# Point defects in crystals that contain aluminium: outward shift of the neighbours, maximum shift of a host atom and defect formation energy

For 9 point defects in crystals that contain aluminium, the outward shift of the neighbours, maximum shift of a host atom and defect formation energy were calculated in GPAW 26.7.0 with PBE+D3(BJ). The results are tabulated here.

| crystal | crystal structure | defect | mean outward shift of neighbours (Å) | max. shift of a host atom (Å) | defect formation energy (eV) |
|---|---|---|---|---|---|
| AlGa2AsP2 | P3m1 | As vacancy, cell of 23 atoms | -0.233 | 0.279 | 3.0 |
| Al2AsP | P-4m2 | As-on-Al antisite, cell of 32 atoms | 0.134 | 0.177 | 2.4 |
| Al4TeSe2S | P3m1 | Se-on-S antisite, cell of 32 atoms | 0.063 | 0.063 | 0.4 |
| Al4SeS3 | P3m1 | S vacancy (site 1 of 3), cell of 31 atoms | -0.203 | 0.206 | 3.9 |
| Al8Se5S3 | P3m1 | Al vacancy (site 5 of 8), cell of 47 atoms | -0.673 | 1.240 | 2.6 |
| AlGaInAs3 | P3m1 | Al-on-Ga antisite, cell of 24 atoms | -0.014 | 0.016 | -0.2 |
| Al2SeS | P-6m2 | Al-on-Se antisite, cell of 32 atoms | 0.337 | 0.410 | 4.1 |
| Al4Se3S | P3m1 | Al vacancy (site 3 of 4), cell of 31 atoms | -0.668 | 1.224 | 2.5 |
| Al2Se2BrCl | Pmm2 | Se-on-Cl antisite, −1.2% biaxial strain in the (001) plane, cell of 24 atoms | -0.118 | 0.126 | 2.1 |

Range of the defect formation energy: from -0.2 eV for the Al-on-Ga antisite in AlGaInAs3 to 4.1 eV for the Al-on-Se antisite in Al2SeS. In most cases, the maximum shift of a host atom is larger where the defect formation energy is higher. One case against the trend: for the S vacancy in Al4SeS3 the defect formation energy is 3.9 eV and the maximum shift of a host atom is 0.206 Å, for the Al vacancy in Al4Se3S the defect formation energy is 2.5 eV and the maximum shift of a host atom is 1.224 Å. The higher defect formation energy here comes with the smaller maximum shift of a host atom.